## Point defects in crystals that contain bromine: maximum gap near the Fermi level and maximum atomic spin moment

For 8 point defects in crystals that contain bromine, the maximum gap near the Fermi level and maximum atomic spin moment were calculated with HSE06 using VASP 6.6.1 and are given below. The structures used had been relaxed beforehand with PBE+D3(BJ).

| crystal | crystal structure | defect | max. gap near the Fermi level (eV) | max. spin moment of an atom (μB) |
|---|---|---|---|---|
| BeBr2 | Ibam | Se-doped, cell of 30 atoms | 3.9 | 0.528 |
| MgBr2 | CdI2 type | S-doped, −0.5% biaxial strain in the (0001) plane, cell of 27 atoms | 3.6 | 0.495 |
| CdBr2 | R-3m | Cd vacancy, cell of 35 atoms | 3.5 | 0.208 |
| Ca2H2BrCl | P4mm | S-doped, cell of 24 atoms | 2.9 | 0.458 |
| HfBrN | Pmmn | Hf vacancy, cell of 23 atoms | 2.3 | 0.518 |
| Al2Se2BrCl | Pmm2 | Te-doped, −1.2% biaxial strain in the (001) plane, cell of 24 atoms | 1.2 | 0.480 |
| Sb4S4I3Br | Pm | As-doped, cell of 24 atoms | 1.1 | 0.185 |
| Hf2BrN2Cl | R3m | Hf vacancy (site 2 of 2), cell of 23 atoms | 1.1 | 0.545 |

Values of maximum atomic spin moment extend from 0.185 μB, calculated for As-doped Sb4S4I3Br, up to 0.545 μB, calculated for the Hf vacancy in Hf2BrN2Cl. The maximum gap near the Fermi level shows no clear dependence on the maximum atomic spin moment among these crystals.